Listed below are 14 crystals that contain sulfur together with their band gap and mean nearest-neighbour distance. These values were obtained from LDA calculations in SIESTA.

| crystal | band gap (eV) | mean nearest-neighbour distance (Å) |
|---|---|---|
| Ga4Te3S3 (Immm) | 0.000 | 2.6256 |
| ReMo3S8 (Imm2) | 0.000 | 2.3809 |
| CdS (rock salt) | 0.000 | 2.6751 |
| TaAgS3 (Amm2) | 0.000 | 2.3991 |
| TaSeS (P3m1) | 0.000 | 2.4881 |
| TiWSeS3 (P3m1) | 0.000 | 2.4222 |
| Cd3SeS2 (P-3m1) | 0.000 | 2.6989 |
| InSbTe2S (R3m) | 0.000 | 2.8557 |
| Rh3Pb2S2 (R-3m) | 0.000 | 2.4577 |
| InS (wurtzite) | 0.000 | 2.6183 |
| WMoTe2SeS (P3m1) | 0.343 | 2.5523 |
| Cd3SeS2 (P3m1) | 0.794 | 2.5029 |
| Mg2TeS (P-6m2) | 0.922 | 2.7420 |
| Sc2SeS2 (P-3m1) | 0.948 | 2.4250 |

Comparing band gap with mean nearest-neighbour distance across the table does not reveal a consistent trend. The mean nearest-neighbour distance ranges from 2.3809 Å for ReMo3S8 to 2.8557 Å for InSbTe2S.

It should be noted that LDA generally gives band gaps below the measured ones.